Survey of crystals that contain vanadium with respect to net spin moment per atom and mean nearest-neighbour distance

Calculations with PBEsol in Quantum ESPRESSO were carried out for 7 crystals that contain vanadium. The table gives the resulting net spin moment per atom and mean nearest-neighbour distance.

```
crystal	structure	net moment per atom (μB)	mean nearest-neighbour distance (Å)
VAl3O6	R3	0.200	1.88
Ti2NbVCr2N6	P-3m1	0.357	2.07
KVCuN2	P-4m2	0.171	2.13
Ti2V3Ge3	P6_3/mcm	0.312	2.49
HfTi2VO8	Imm2	0.083	1.94
TiTaNbVSe8	P-1	0.176	2.50
TiNbV2O8	Cmm2	0.250	1.91
```

No clear relation between the mean nearest-neighbour distance and the net spin moment per atom can be seen in this table. Although the mean nearest-neighbour distance is almost identical for Ti2V3Ge3 (2.49 Å) and TiTaNbVSe8 (2.50 Å), the net spin moment per atom is 0.312 μB for the former and 0.176 μB for the latter. No crystal in the table exceeds the net spin moment per atom of Ti2NbVCr2N6, which is 0.357 μB, and none falls below that of HfTi2VO8, which is 0.083 μB.